# Calculated net spin moments per atom for crystals of three elements

Calculations with LAK in VASP 6.6.1 gave the net spin moments per atom of 12 crystals of three elements shown in the table. All structures had been relaxed beforehand using PBEsol. The column for mean atomic mass is computed from the formula alone.

```
crystal                mean atomic mass (u)  net moment per atom (μB)
SrMnO3 (P6_3/mmc)                     38.11                      0.60
LiFe6Si4 (R-3m)                       41.30                      1.23
NbRuO4 (Cmmm)                         43.00                      0.18
HfMoO4 (Cmmm)                         56.41                      0.33
MnCo2Ge (Heusler)                     61.36                      1.27
TiMnRh2 (Heusler)                     77.16                      1.23
Mn2TeSe (P-6m2)                       79.11                      0.00
MnCdSe2 (C2/m)                        81.32                      0.00
MnCdSe2 (Cm)                          81.32                      0.00
LuMnRh2 (Heusler)                    108.93                      1.11
MnPtSn (half-Heusler)                122.91                      1.24
SrEuTl4 (P-6m2)                      176.18                      1.18
```

For LiFe6Si4 and MnPtSn, net spin moment per atom is nearly the same, 1.23 μB and 1.24 μB. Mean atomic mass, at 41.30 u and 122.91 u, is clearly different. The values of net spin moment per atom give no clear indication of mean atomic mass here. The 3 crystals that contain selenium have a mean net spin moment per atom of 0.00 μB. For the others, the mean is 0.93 μB.